# Crystals of two elements and their entropy at 298 K, transverse speed of sound and formation energy

The table below lists the entropy at 298 K, transverse speed of sound and formation energy of 13 crystals of two elements, as calculated with PET-OMAD-S in UPET.

| crystal | entropy at 298 K (J/(K·mol of atoms)) | transverse speed of sound (km/s) | formation energy (eV/atom) |
|---|---|---|---|
| TiN (rock salt) | 15.4 | 5.48 | -1.967 |
| YSe (rock salt) | 37.0 | 2.00 | -1.862 |
| ScSe (rock salt) | 32.6 | 2.83 | -1.701 |
| MgTe (wurtzite) | 39.1 | 1.75 | -0.828 |
| GaN (zinc blende) | 16.7 | 4.05 | -0.606 |
| SrSi2 (I4_1/amd) | 30.3 | 3.24 | -0.428 |
| BeTe (wurtzite) | 26.4 | 2.81 | -0.345 |
| Hf3Ge (Pm-3n) | 42.7 | 1.97 | -0.297 |
| PdGe2 (fluorite) | 39.0 | 0.94 | -0.276 |
| AlMo3 (Pm-3n) | 24.9 | 3.90 | -0.236 |
| TaSb2 (C2/m) | 36.8 | 2.61 | -0.193 |
| TiMo2 (I4/mmm) | 27.8 | 2.74 | -0.172 |
| Ag3Rh (Cu3Au type) | 39.0 | 1.77 | 0.255 |

As a rule, those crystals whose entropy at 298 K is higher have a transverse speed of sound that is lower. Not every pair follows the trend. Hf3Ge, whose entropy at 298 K is higher than that of PdGe2 (42.7 J/(K·mol of atoms) versus 39.0 J/(K·mol of atoms)), has a transverse speed of sound of 1.97 km/s, which is higher than the 0.94 km/s found for PdGe2. Among the crystals in the table, TiN has the highest transverse speed of sound, at 5.48 km/s, while PdGe2 has the lowest, at 0.94 km/s.